## Elastic constant C12, mean nearest-neighbour distance and formation energy of crystals that contain gallium

The table lists elastic constant C12, mean nearest-neighbour distance and formation energy for 12 crystals that contain gallium. All values were calculated with PET-OMAD-S in UPET 0.3.1.

```
crystal      structure  C12 (GPa)  mean nearest-neighbour distance (Å)  formation energy (eV/atom)
Sc3GaIn2N6        P31m        117                                 2.04                       -0.98
GaPd             P2_13        106                                 2.54                       -0.70
GaAlP2           P-4m2         33                                 2.36                       -0.48
LiGaTe2           R-3m         31                                 2.85                       -0.47
Li3GaPbTe4       P-43m         25                                 2.77                       -0.47
Y6GaPbB2        P4/mmm         28                                 2.67                       -0.36
Al2Ga3Sb3P2        R3m         41                                 2.48                       -0.23
Ga3InTl2P6       P-4m2         31                                 2.43                       -0.13
Ga3InSb3As         R3m         31                                 2.58                       -0.13
NaLi2Ga2        I4/mmm         -5                                 2.64                       -0.04
Ga3Bi2Sb          P3m1         30                                 2.69                        0.00
GaRe3            Pm-3n        187                                 2.50                        0.22
```

A tendency is seen: as the elastic constant C12 rises, the mean nearest-neighbour distance mostly falls. Against this trend, the mean nearest-neighbour distance of LiGaTe2 (2.85 Å) is larger than that of NaLi2Ga2 (2.64 Å), even though the elastic constant C12 of LiGaTe2 (31 GPa) is higher than that of NaLi2Ga2 (-5 GPa). Another exception is given by GaPd and Ga3InTl2P6. The elastic constant C12 of GaPd is higher, at 106 GPa against 31 GPa, but its mean nearest-neighbour distance of 2.54 Å is larger than that of Ga3InTl2P6, which is 2.43 Å. The mean elastic constant C12 is 17 GPa for the 3 crystals that contain lithium and 67 GPa for all others.

Whether each of these crystals can be made is not shown by such calculations, and some are known only on paper.